Listed here are 14 point defects in crystals that contain carbon with their change in volume per atom, maximum gap near the Fermi level and distance to the site's neighbours, calculated with PBEsol in VASP 6.6.1.

| crystal | crystal structure | defect | change in volume (%) | max. gap near the Fermi level (eV) | mean distance to neighbours (Å) |
|---|---|---|---|---|---|
| TiC | zinc blende | 25% N | -2.583 | 0.31 | 1.986 |
| CsBC7 | Amm2 | 3.57% P | 3.385 | 0.39 | 1.701 |
| Si5PbC6 | Cm | P-doped, cell of 24 atoms | -0.739 | 0.44 | 1.880 |
| In2CS | P3m1 | 12.5% Ti, +1% biaxial strain in the (0001) plane | -1.213 | 0.53 | 2.103 |
| Si4SnC5 | P3m1 | 6.67% N | -0.762 | 0.58 | 1.941 |
| TiSiC2 | P3m1 | Ta-doped, cell of 36 atoms | 0.525 | 0.64 | 2.023 |
| SiSnC2 | P-4m2 | 6.25% N | -0.388 | 0.78 | 2.061 |
| BaCSNCl | P2_1/m | 25% As | 2.828 | 1.40 | 1.697 |
| Si5SnC6 | Cm | B-doped, cell of 36 atoms | -1.755 | 1.85 | 1.784 |
| SiC | wurtzite | N-doped, cell of 36 atoms | -0.403 | 2.24 | 1.908 |
| ZnCO3 | R-3c | Ga-doped, cell of 40 atoms | 1.225 | 2.77 | 2.149 |
| LiC | Immm | Ca-doped, cell of 32 atoms | 4.217 | 2.82 | 2.518 |
| C | I4_1/amd | 1.85% B, −1% biaxial strain in the (001) plane | 0.273 | 3.65 | 1.571 |
| GeC3O8 | C2 | B-doped, cell of 24 atoms | 2.732 | 4.08 | 1.474 |

Of all entries, Ca-doped LiC has the largest distance to the site's neighbours (2.518 Å). B-doped GeC3O8 has the smallest (1.474 Å). Across the table, the distance to the site's neighbours does not predict the maximum gap near the Fermi level in any clear way. The distance to the site's neighbours of P-doped Si5PbC6 (1.880 Å) is close to that of N-doped SiC (1.908 Å). The maximum gap near the Fermi level, however, is 0.44 eV for P-doped Si5PbC6 and 2.24 eV for N-doped SiC.